## Calculated change in volume per atom, distance to the site's neighbours and substitution energy of point defects in crystals that contain tantalum

The table lists the change in volume per atom, distance to the site's neighbours and substitution energy of 10 point defects in crystals that contain tantalum, calculated with MACE-MPA-0 in MACE 0.3.16.

```
crystal   crystal structure                      defect  change in volume (%)  mean distance to neighbours (Å)  substitution energy (eV)
TaNbN                P4/nmm   S-doped, cell of 24 atoms                   3.6                            2.411                     1.896
LaYTa2O8                 C2  Zr-doped, cell of 24 atoms                   2.6                            2.056                     0.693
TaNb2CN2               I4mm   P-doped, cell of 30 atoms                   2.5                            2.451                     1.175
Ta3BeGa                Cmmm  Sn-doped, cell of 30 atoms                   1.7                            2.772                     1.271
TaAlOs2             Heusler  Zn-doped, cell of 32 atoms                   0.2                            2.709                     1.583
Ta2GaC             P6_3/mmc   N-doped, cell of 32 atoms                  −0.4                            2.189                    −0.288
ZrTa2C3               P-3m1  Hf-doped, cell of 24 atoms                  −0.4                            2.303                    −0.280
ScTaMo4               F-43m   W-doped, cell of 24 atoms                  −0.6                            3.125                     1.009
TaVC2                  R-3m  Ti-doped, cell of 28 atoms                  −0.9                            2.178                    −0.924
TaAl3            Cu3Au type  Fe-doped, cell of 32 atoms                  −1.7                            2.751                    −1.006
```

S-doped TaNbN has the largest change in volume per atom in the table, at 3.6 %, and Fe-doped TaAl3 the smallest, at −1.7 %. In general, the change in volume per atom rises with the substitution energy, although not in every case. Counter to this tendency, the change in volume per atom of Zn-doped TaAlOs2 (0.2 %) is smaller than that of Zr-doped LaYTa2O8 (2.6 %), even though the substitution energy of Zn-doped TaAlOs2 is higher (1.583 eV vs 0.693 eV).